The calculations cover 8 crystals that contain gallium. They were run with PET-OMat-S in UPET 0.3.1. The table collects the resulting Young's modulus and elastic constant C13.

| crystal | Young's modulus (GPa) | C13 (GPa) |
|---|---|---|
| GaMo2C (R3m) | 238.03 | 148.1 |
| SrAlGaSe4 (P4/nbm) | 39.65 | 12.1 |
| Ga5Sb3AsP (R3m) | 77.14 | 23.7 |
| MgGa6Co6 (P6/mmm) | 107.06 | 66.1 |
| AlGaIn4Sb6 (P3m1) | 47.62 | 20.4 |
| Ta3Ga2Mo3C4 (P3m1) | 300.20 | 157.8 |
| GaCuRe2 (P4/mmm) | 172.86 | 220.1 |
| GaGeN2 (P6_3/mmc) | 173.06 | 69.4 |

GaCuRe2 has the highest elastic constant C13 here, 220.1 GPa. SrAlGaSe4 has the lowest, 12.1 GPa. A higher elastic constant C13 usually means a higher Young's modulus in this table. The link is a tendency, not an exact one. One exception is GaCuRe2 against GaMo2C. GaCuRe2 has the higher elastic constant C13 (220.1 GPa against 148.1 GPa). Yet its Young's modulus is lower: 172.86 GPa against 238.03 GPa. Keep one limit in mind. Such calculations cannot show that every crystal here can be made. Some have only been described on paper.